GPAW was used with PBE0@PBE to calculate the electron affinity, minimum direct gap and ionisation energy of the 9 films that contain tin tabulated below. Geometry relaxation was done separately with PBEsol, and the resulting structures were used as they stood.

```
crystal,crystal structure,film,electron affinity (eV),minimum direct gap (eV),ionisation energy (eV)
SnSiO4(100),Pmn2_1,4.4 Å,6.47,2.082,8.55
CdSnO3(11-20),R-3,8.2 Å,5.20,3.323,8.49
Mg2SnO4(010),Pbam,4.9 Å,2.61,5.661,7.97
SrSnS3(010),Pnma,3.9 Å,3.16,4.504,7.65
Ca2ZrSnS6(010),P2_1/c,10.5 Å,4.52,2.581,7.05
HfSnS4(010),Pc,12.6 Å,4.91,2.229,7.04
PtSnS4(110),Imma,5.1 Å,5.01,1.689,6.64
MgSnO2(010),P2_1/m,7.0 Å,2.23,3.467,5.69
Si3GeSn2(100),I-4m2,"6.2 Å, H-capped",2.96,2.337,5.30
```

Sorting the table by minimum direct gap shows that the electron affinity is mostly smaller where the minimum direct gap is larger, though not in every case. CdSnO3(11-20) and HfSnS4(010) go against this tendency. The minimum direct gap of CdSnO3(11-20) is larger (3.323 eV compared with 2.229 eV), but its electron affinity, at 5.20 eV, is larger than the 4.91 eV of HfSnS4(010). Mg2SnO4(010) has the largest minimum direct gap of all entries, at 5.661 eV. At the other end is PtSnS4(110), with 1.689 eV.